For 15 crystals of three elements, band gaps were calculated with LDA using GPAW. The results are listed below. Structural relaxation was done separately, with HSE06, before these runs. The mean atomic mass needs no calculation. It is fixed by the formula.

| crystal | band gap (eV) | mean atomic mass (u) |
|---|---|---|
| Na3VTe4 (P-43m) | 1.0 | 79 |
| InAlN2 (Pna2_1) | 1.7 | 42 |
| SrCaO2 (R-3m) | 3.3 | 40 |
| AlInAs2 (P3m1) | 0.2 | 73 |
| Mg2SbN3 (Cmc2_1) | 1.6 | 35 |
| CaAl2O4 (P2_1/m) | 4.9 | 23 |
| AlB2N3 (P-4m2) | 2.2 | 15 |
| B4SbP3 (I-42m) | 1.0 | 32 |
| AlSiP3 (Pnma) | 0.2 | 30 |
| Cs4TlCl5 (I4) | 4.1 | 91 |
| AlAgS2 (P3m1) | 1.6 | 50 |
| ScVO4 (I4_1/amd) | 2.6 | 27 |
| Si2SnO6 (C222) | 3.3 | 30 |
| B4AsP3 (I-42m) | 1.1 | 26 |
| ZrSnO4 (I4_1md) | 2.3 | 46 |

Band gap does not follow mean atomic mass in any clear way across this table. The 5 crystals that contain oxygen have a mean band gap of 3.3 eV. The others average 1.5 eV.